The table lists 9 point defects in crystals that contain indium. For each crystal it gives the density of states near the Fermi level, defect formation energy and outward shift of the neighbours. All values were calculated with PBEsol in VASP.

```
crystal	crystal structure	defect	DOS within 0.4 eV of the Fermi level (states/eV per atom)	defect formation energy (eV)	mean outward shift of neighbours (Å)
ScTaInC	P-6m2	Ta vacancy, cell of 31 atoms	0.5	4.98	0.08
Zr4AlInN2	P-6m2	In vacancy, −2% biaxial strain in the (0001) plane, cell of 31 atoms	0.5	2.78	-0.01
InFeO3	P6_3/mmc	Fe vacancy, cell of 29 atoms	0.4	2.00	0.29
InAgTeS	R3m	Ag-on-S antisite, cell of 28 atoms	0.4	1.57	0.06
Li2InAg	F-43m	Li vacancy (next to 4 In and 4 Li), cell of 31 atoms	0.3	1.01	-0.11
AlIn2Sb2N	P3m1	Al vacancy, cell of 23 atoms	0.3	2.62	0.04
GaInAsN	P3m1	In-on-Ga antisite, cell of 36 atoms	0.3	-0.23	0.21
InBSbN	R3m	N vacancy, cell of 27 atoms	0.2	1.32	-0.73
Ga2InSb2As	P3m1	As-on-Sb antisite (next to 4 Ga), cell of 24 atoms	0.1	-0.20	-0.12
```

The Ta vacancy in ScTaInC has the highest defect formation energy in the table, at 4.98 eV. The In-on-Ga antisite in GaInAsN has the lowest, at -0.23 eV. The density of states near the Fermi level mostly grows with the defect formation energy. A few crystals may break this pattern. Compare the Al vacancy in AlIn2Sb2N with the Ag-on-S antisite in InAgTeS. The defect formation energy is higher for the Al vacancy in AlIn2Sb2N, at 2.62 eV against 1.57 eV. The density of states near the Fermi level of the Al vacancy in AlIn2Sb2N, 0.3 states/eV per atom, is nevertheless lower than that of the Ag-on-S antisite in InAgTeS, 0.4 states/eV per atom.